# Crystals of four elements compared by volume per atom and bulk modulus

Here are 14 crystals of four elements with their volume per atom and bulk modulus, all calculated with PET-MAD-S 1.6 in UPET 0.3.1.

```
crystal,structure,volume per atom (Å³),bulk modulus (GPa)
LiBiPCl,Pmn2_1,24.06,22.45
VGaSb4S10,Cm,24.88,25.27
Zn2GaIn3Te8,C2,33.20,28.39
Li4Mg8GaAg3,Pm-3m,18.05,46.17
Li3Cd3Ag6Sn4,Cm,19.39,56.48
BaPd2GeP,P4mm,20.34,71.94
ZnCu2GeS4,I-42m,18.56,76.15
Zr3GeSnC3,R3m,17.64,94.90
TaNbW2As8,Cm,17.71,120.76
Ti3VAl2N2,P3m1,12.72,139.95
AlAgB4C4,P2/m,9.60,151.24
Al2WSnO8,Cm,11.82,172.78
Zr2Hf2C3N,R3m,12.60,219.23
Ti2VCN2,Imm2,9.44,266.05
```

I see a tendency for the volume per atom to be smaller in crystals whose bulk modulus is higher. Against this tendency, Zn2GaIn3Te8 has a higher bulk modulus than LiBiPCl (28.39 GPa against 22.45 GPa) and yet a larger volume per atom (33.20 Å³ against 24.06 Å³). BaPd2GeP and Li4Mg8GaAg3 break the trend too: BaPd2GeP has the higher bulk modulus (71.94 GPa against 46.17 GPa), yet its volume per atom of 20.34 Å³ is larger than the 18.05 Å³ of Li4Mg8GaAg3. These calculations do not show whether all of these crystals can be made, and some of them exist only on paper.